Calculated shear modulus and Poisson's ratio of crystals that contain lithium

For 11 crystals that contain lithium, the shear modulus and Poisson's ratio were calculated with PET-OMat-S using UPET. The results are collected in the following table. The mean atomic mass is obtained from the composition and does not depend on the calculations.

| crystal | structure | shear modulus (GPa) | Poisson's ratio | mean atomic mass (u) |
|---|---|---|---|---|
| Li18Si7Ge | P3m1 | 29 | 0.198 | 15.16 |
| NaLiSi4N6 | Cm | 119 | 0.213 | 18.86 |
| Li3Co2NiO6 | C2/m | 63 | 0.279 | 24.45 |
| Li3Fe3PdO8 | R-3m | 51 | 0.284 | 28.18 |
| LiGaSi | half-Heusler | 47 | 0.199 | 34.92 |
| Li4Se3S | P3m1 | 14 | 0.314 | 37.09 |
| Li3Bi | Fm-3m | 20 | 0.210 | 57.45 |
| LiAg3Cl4 | P-43m | 5 | 0.421 | 59.04 |
| Cs2Li2Br3Cl | P4mm | 6 | 0.327 | 69.36 |
| LiAgPd2 | Heusler | 15 | 0.428 | 81.91 |
| LiMgHgPd | F-43m | 14 | 0.405 | 84.56 |

As a rule, the crystals whose mean atomic mass is higher are those whose shear modulus is lower. The tendency is not without exceptions. The tendency does not hold for LiMgHgPd and LiAg3Cl4: with 84.56 u the mean atomic mass of LiMgHgPd is higher than the 59.04 u of LiAg3Cl4, while the shear modulus of LiMgHgPd, 14 GPa, is higher than that of LiAg3Cl4, 5 GPa. Averaged over the 3 crystals that contain silicon, the shear modulus is 65 GPa. For the others, the average is 24 GPa.